# Elastic constant C11 and minimum direct gap of crystals of space group P-3m1

The table below lists elastic constant C11 and minimum direct gap for 12 crystals of space group P-3m1. All values were calculated with PBE in VASP.

| crystal | C11 (GPa) | minimum direct gap (eV) |
|---|---|---|
| Y2AlN3 | 299.17 | 1.5 |
| Sc2GaInO6 | 230.39 | 2.0 |
| ScIn3O6 | 229.03 | 1.2 |
| Ga2O3 | 226.98 | 2.5 |
| SrMg2N2 | 185.55 | 1.7 |
| Mg2GeO4 | 160.84 | 3.3 |
| CdPb2S3 | 85.35 | 0.8 |
| CdPb2Se3 | 75.35 | 0.6 |
| SrMg2Sb2 | 74.77 | 1.5 |
| Na2PtC2 | 46.46 | 0.4 |
| Cs2SnF6 | 35.78 | 5.3 |
| CsLiI2 | 17.83 | 3.5 |

The minimum direct gap ranges from 0.4 eV for Na2PtC2 to 5.3 eV for Cs2SnF6. Knowing the elastic constant C11 of a crystal here tells you little about its minimum direct gap.